Results for crystals that contain rubidium: effective hole mass, effective electron mass and minimum direct gap

Listed below are the effective hole mass, effective electron mass and minimum direct gap of 7 crystals that contain rubidium, as calculated with r2SCAN in Quantum ESPRESSO 7.5. The atomic positions and cell shapes were relaxed with PBEsol first. The mean atomic mass is taken from the formula of each crystal rather than from the calculations.

```
crystal  structure  hole mass (mₑ)  electron mass (mₑ)  mean atomic mass (u)  minimum direct gap (eV)
RbLiS2        P3m1             1.5                0.72                    39                      1.8
RbLaS2        R-3m             0.7                0.58                    72                      3.1
RbN3        P4/mmm             2.1                0.63                    32                      4.2
RbI      rock salt             1.2                0.34                   106                      4.5
RbK5I6        C2/m             1.1                0.34                    87                      4.6
RbBr     rock salt             1.4                0.37                    83                      4.8
RbK5Br6       C2/m             1.3                0.38                    63                      5.0
```

The effective electron mass and the mean atomic mass tend to move in opposite directions: where the effective electron mass is larger, the mean atomic mass is usually lower. RbLiS2 and RbN3 go against this tendency. With an effective electron mass of 0.72 mₑ, RbLiS2 is above RbN3 (0.63 mₑ), while the mean atomic mass of RbLiS2, 39 u, is higher than that of RbN3, 32 u.